# The densities of states near the Fermi level of crystals that contain bismuth

Calculated densities of states near the Fermi level are given for 13 crystals that contain bismuth. The calculations were done with LDA in GPAW 26.7.0. No calculation gives the mean atomic mass. It is read from the formula.

| crystal | structure | DOS within 0.2 eV of the Fermi level (states/eV per atom) | mean atomic mass (u) |
|---|---|---|---|
| Ag3Bi | Cu3Au type | 0.29 | 133.15 |
| CoBi | NiAs type | 0.76 | 133.96 |
| InGeBiS4 | I-4m2 | 0.13 | 74.95 |
| GaBi | CsCl type | 0.55 | 139.35 |
| CdSiBi2 | P-4m2 | 0.48 | 139.61 |
| AlRuBi2O6 | I4/m | 0.51 | 64.20 |
| V6BiN2 | P312 | 0.87 | 60.29 |
| MnAlBi2O6 | I4/m | 0.16 | 59.59 |
| Cu3BiAs2P | P-6m2 | 0.69 | 82.92 |
| Ba2BiSbS6 | Fm-3m | 0.34 | 79.78 |
| LaBi | rock salt | 0.15 | 173.94 |
| LiAlPbBi2 | Pmmm | 0.52 | 131.82 |
| CuBiN2 | I-42d | 0.42 | 75.13 |

Of all entries, the density of states near the Fermi level of V6BiN2 is highest (0.87 states/eV per atom). That of InGeBiS4 is lowest (0.13 states/eV per atom). Between mean atomic mass and density of states near the Fermi level, no clear connection appears in this table. Nearly equal mean atomic mass does not mean equal density of states near the Fermi level here. V6BiN2 has 60.29 u and 0.87 states/eV per atom. MnAlBi2O6 has 59.59 u and 0.16 states/eV per atom.